### Table of minimum direct gap and effective hole mass for crystals of space group I-4

We calculated the minimum direct gap and effective hole mass of 11 crystals of space group I-4 with PBE, using CP2K, and list them in the following table.

```
crystal     minimum direct gap (eV)  hole mass (mₑ)
Zr2HfGeO8                     4.208           1.959
Li2AlInS4                     2.787           0.755
VBi2PO8                       2.335           1.097
Li2AlInSe4                    2.053           0.554
Li2AlInTe4                    1.724           0.388
ScPS4                         1.582           1.688
La4ZnHgSe8                    1.496           0.860
Ti2VAlO8                      1.469           2.062
Ti5SiN8                       1.251           1.552
LiAlSn2P4                     1.208           0.292
TiSnSe4                       0.815           0.705
```

Within these crystals, the effective hole mass gives little guide to the minimum direct gap. Grouping the crystals by whether they contain lithium gives a mean effective hole mass of 0.497 mₑ for the 4 that do and 1.418 mₑ for the others.

The calculations say nothing about whether every one of these crystals can be made. Some are purely hypothetical.